Band gap and maximum atomic spin moment computed for crystals of four elements

The table lists the band gap and maximum atomic spin moment of 8 crystals of four elements, calculated with PBE+U in VASP 6.6.1. All structures had been relaxed beforehand with r2SCAN. Unlike the other columns, the mean atomic mass is fixed by the formula alone.

```
crystal	structure	mean atomic mass (u)	band gap (eV)	max. spin moment of an atom (μB)
La2Mn2Se2O3	I4/mmm	66	1.92	4.52
BaSrMn2O6	P-3m1	43	1.77	3.01
BaSrMn2O6	P-6m2	43	1.77	3.00
La2FeBiO6	R-3	64	1.50	4.34
CuPb2TeO6	I4/m	70	1.14	0.72
MnGaS2I	P2/m	63	0.81	4.49
MnGaTe2I	P2/m	101	0.00	4.53
Rb2NaCoF6	Fm-3m	37	0.00	3.25
```

The band gap does not follow the maximum atomic spin moment in any clear way here. The mean band gap is 1.62 eV among the 5 crystals that contain oxygen and 0.27 eV among the rest. MnGaS2I and MnGaTe2I share almost the same maximum atomic spin moment (4.49 μB and 4.53 μB). The band gap still differs clearly, 0.81 eV for MnGaS2I against 0.00 eV for MnGaTe2I.